Listed below are the change in volume per atom and distance to the site's neighbours of 9 point defects in crystals that contain oxygen, as calculated with PET-OMat-S in UPET.

```
crystal    crystal structure                      defect  change in volume (%)  mean distance to neighbours (Å)
Ba2ZrTiO6              Fm-3m  La-doped, cell of 40 atoms                -0.753                            2.822
TiNi4SiO8              F-43m  Sb-doped, cell of 28 atoms                 5.372                            2.269
VAl3O6                    R3  Cd-doped, cell of 40 atoms                 1.703                            2.258
MgZnO2                  P3m1                    16.7% Fe                 0.608                            2.034
TiIrO4                  Cmmm  Ru-doped, cell of 24 atoms                -0.327                            1.981
HfTiO4                P2_1/m  Pd-doped, cell of 24 atoms                 0.846                            1.975
AlGaO3                    Cm                     16.7% N                 2.067                            1.930
CrO2                P4_2/mnm  Al-doped, cell of 24 atoms                -1.217                            1.913
Hf2SiSnO8              I-4m2  Ga-doped, cell of 48 atoms                 1.334                            1.852
```

- At the top end of the distance to the site's neighbours range stands La-doped Ba2ZrTiO6 with 2.822 Å. The bottom end is Ga-doped Hf2SiSnO8 with 1.852 Å.
- Between distance to the site's neighbours and change in volume per atom there is no evident trend across the listed crystals.
- Sb-doped TiNi4SiO8 and Cd-doped VAl3O6 have nearly the same distance to the site's neighbours (2.269 Å and 2.258 Å) but clearly different change in volume per atom: 5.372 % against 1.703 %.